The 7 crystals of space group P-1 that contain sulfur in the table below are compared by their shear modulus and lattice parameter b. Every entry is a calculated value, obtained with PET-OMat-S+D3(BJ) as implemented in UPET.

| crystal | shear modulus (GPa) | b (Å) |
|---|---|---|
| Sb4As4Te6Se5S | 19.9 | 8.120 |
| Bi4Sb2Te3Se4S2 | 18.1 | 7.239 |
| As2Se3S11 | 12.1 | 9.596 |
| H2C9S2Br2N2 | 9.3 | 8.077 |
| Sb2As2Te3SeS2 | 18.1 | 8.076 |
| Sn3Se2S4 | 20.7 | 6.453 |
| ZrHf2PtS8 | 29.5 | 6.705 |

The table points to an inverse tendency: the shear modulus mostly declines as the lattice parameter b grows. One departure from the rule concerns Sb4As4Te6Se5S and Bi4Sb2Te3Se4S2. Although Sb4As4Te6Se5S has the larger lattice parameter b (8.120 Å, compared with 7.239 Å), its shear modulus of 19.9 GPa is higher than the 18.1 GPa of Bi4Sb2Te3Se4S2. The shear modulus ranges from 9.3 GPa for H2C9S2Br2N2 to 29.5 GPa for ZrHf2PtS8.